We calculated the band gaps of 6 crystals that contain tellurium with PBE+SOC, using the unnamed code, and collected the results in the table. The mean atomic mass column needs no calculation of the crystal. The formula fixes it.

\begin{tabular}{lrrr}
\hline
crystal & structure & band gap (eV) & mean atomic mass (u) \\
\hline
Li2Te & antifluorite & 2.24 & 47.2 \\
BeTe & zinc blende & 1.73 & 68.3 \\
ZnTe & zinc blende & 1.00 & 96.5 \\
NbTe2 & CdI2 type & 0.00 & 116.0 \\
BaTe & rock salt & 1.39 & 132.5 \\
BiTe3 & R3m & 0.00 & 147.9 \\
\hline
\end{tabular}

In most cases a crystal with a larger band gap than another has a lower mean atomic mass. One pair that goes against it is BaTe (band gap 1.39 eV, mean atomic mass 132.5 u) and ZnTe (band gap 1.00 eV, mean atomic mass 96.5 u). BaTe has the larger band gap, yet its mean atomic mass is higher.